Computed work function, density of states near the Fermi level and surface energy for a set of films with (110) faces

Calculated values (PBEsol, VASP) of the work function, density of states near the Fermi level and surface energy are tabulated for 7 films with (110) faces.

| crystal | crystal structure | film | work function (eV) | DOS within 0.2 eV of the Fermi level (states/eV per atom) | surface energy (J/m²) |
|---|---|---|---|---|---|
| WMoSi4(110) | C2/m | 11.8 Å | 5.056 | 0.44 | 2.5 |
| LiPb(110) | CsCl type | 14.9 Å | 3.623 | 0.43 | 0.5 |
| NbVN2(110) | Cmc2_1 | 3.9 Å | 3.024 | 0.89 | 3.0 |
| CoNiPd2(110) | Pmm2 | 10.6 Å | 5.142 | 1.23 | 1.8 |
| LaAg2(110) | Imma | 10.0 Å | 3.347 | 0.86 | 1.1 |
| WSi2(110) | I4/mmm | 11.4 Å | 4.391 | 0.47 | 2.6 |
| ScS(110) | rock salt | 3.6 Å | 3.156 | 1.01 | 1.2 |

No tendency linking the density of states near the Fermi level to the surface energy can be made out from these values. The highest surface energy in the table is found for NbVN2(110) (3.0 J/m²), the lowest for LiPb(110) (0.5 J/m²).